**Computed formation energy, volume per atom and maximum atomic spin moment of selected crystals that contain vanadium**

This table collects calculated formation energy, volume per atom and maximum atomic spin moment for 15 crystals that contain vanadium, obtained with PBE+U in VASP.

\begin{tabular}{lrrrr}
\hline
crystal & structure & formation energy (eV/atom) & volume per atom (Å³) & max. spin moment of an atom (μB) \\
\hline
Rb2CaV4O12 & I-4 & -2.54 & 18.89 & 0.00 \\
Cs2CaV2O7 & I4/mmm & -2.42 & 15.48 & 0.00 \\
VCd2BiO6 & Cmc2\_1 & -1.86 & 14.71 & 0.00 \\
CaNb2V2O11 & R-3m & -2.83 & 15.02 & 0.00 \\
Li3VF7 & R3m & -3.13 & 13.39 & 0.99 \\
CsVW2O8 & C2/m & -2.29 & 20.71 & 1.84 \\
Zr2VF11 & Ibam & -3.76 & 14.19 & 1.89 \\
Na5VF8 & R-3m & -3.06 & 14.97 & 1.90 \\
VRh3O6 & Cmmm & -1.45 & 11.03 & 1.98 \\
Ba3V2Si4O14 & C2 & -3.18 & 13.91 & 2.00 \\
Ba3VCr2O9 & P6\_3/mmc & -2.72 & 13.11 & 2.67 \\
V2CoCu3O6 & C2 & -1.63 & 11.74 & 2.70 \\
VCo2O3F3 & Pmn2\_1 & -2.23 & 11.32 & 2.74 \\
Na3VMn2O8 & P-3m1 & -1.80 & 12.80 & 3.01 \\
Sr4V2Fe7O17 & C2 & -2.23 & 13.03 & 4.29 \\
\hline
\end{tabular}

The volume per atom and the maximum atomic spin moment tend to move in opposite directions: a larger volume per atom usually goes with a smaller maximum atomic spin moment. The tendency does not hold for Sr4V2Fe7O17 and VRh3O6. Although the volume per atom of Sr4V2Fe7O17 is larger (13.03 Å³ against 11.03 Å³), its maximum atomic spin moment is larger (4.29 μB against 1.98 μB). Grouping the crystals shows that the 3 which contain calcium reach a mean volume per atom of 16.46 Å³, against 13.74 Å³ for the others.